Calculated band gap and effective electron mass of crystals that contain lutetium

The band gap and effective electron mass of 6 crystals that contain lutetium were computed with VASP, using optB88-vdW, and are shown in the following table. The calculations used structures that had first been relaxed with PBEsol. Mind that the mean atomic mass is not calculated here. It is fixed by the chemical formula. These calculations say nothing about whether all of the crystals can be made, and several of them exist only on paper.

\begin{tabular}{lrrrr}
\hline
crystal & structure & mean atomic mass (u) & band gap (eV) & electron mass (mₑ) \\
\hline
Lu2Sn2O7 & C2/m & 64 & 2.614 & 0.390 \\
LuScSi2O7 & C2 & 35 & 4.793 & 2.198 \\
Lu2Pb2O7 & C2/m & 80 & 1.135 & 0.310 \\
LuAl2GaO6 & C2/m & 39 & 3.802 & 0.393 \\
LuYAl2O6 & P4/mmm & 41 & 3.023 & 0.465 \\
Lu2C2O7 & C2/m & 44 & 4.177 & 0.965 \\
\hline
\end{tabular}

The band gap ranges from 1.135 eV for Lu2Pb2O7 to 4.793 eV for LuScSi2O7. If one sorts the crystals by band gap, the effective electron mass mostly increases along with it: a larger band gap tends to come with a larger effective electron mass. The tendency does not hold for LuAl2GaO6 and LuYAl2O6. With 3.802 eV against 3.023 eV, LuAl2GaO6 has the larger band gap, but with 0.393 mₑ against 0.465 mₑ, its effective electron mass is smaller.